### Density of states near the Fermi level and mean nearest-neighbour distance of crystals of two elements: calculated values

The table lists the calculated density of states near the Fermi level and mean nearest-neighbour distance of 16 crystals of two elements. All values were obtained with rVV10 in Quantum ESPRESSO 7.5.

| crystal | structure | DOS within 0.2 eV of the Fermi level (states/eV per atom) | mean nearest-neighbour distance (Å) |
|---|---|---|---|
| TiC | P6_3/mmc | 0.132 | 2.0965 |
| CaSi2 | R-3m | 0.159 | 2.6266 |
| ZnAu | CsCl type | 0.250 | 2.7798 |
| ZnCu | CsCl type | 0.254 | 2.5792 |
| Al2Cu | CdI2 type | 0.274 | 2.5912 |
| CdHg2 | I4/mmm | 0.296 | 3.1948 |
| NiSi2 | fluorite | 0.308 | 2.3745 |
| AlCu | R-3m | 0.312 | 2.6172 |
| AlPt | CsCl type | 0.349 | 2.6978 |
| WS2 | P6_3mc | 0.403 | 2.4540 |
| CaSi2 | fluorite | 0.410 | 2.8918 |
| InSe | rock salt | 0.532 | 2.9779 |
| CaSi2 | P6/mmm | 0.542 | 2.6469 |
| AuO2 | Cmcm | 0.786 | 2.0189 |
| GaRu | CsCl type | 0.984 | 2.6358 |
| Nb4Te3 | R-3m | 1.157 | 2.8394 |

The mean nearest-neighbour distance ranges from 2.0189 Å for AuO2 to 3.1948 Å for CdHg2. In this set, the density of states near the Fermi level does not follow the mean nearest-neighbour distance in any clear way. The mean nearest-neighbour distance of CaSi2 (P6/mmm), 2.6469 Å, is close to that of GaRu, 2.6358 Å. Their densities of states near the Fermi level differ clearly: 0.542 states/eV per atom against 0.984 states/eV per atom.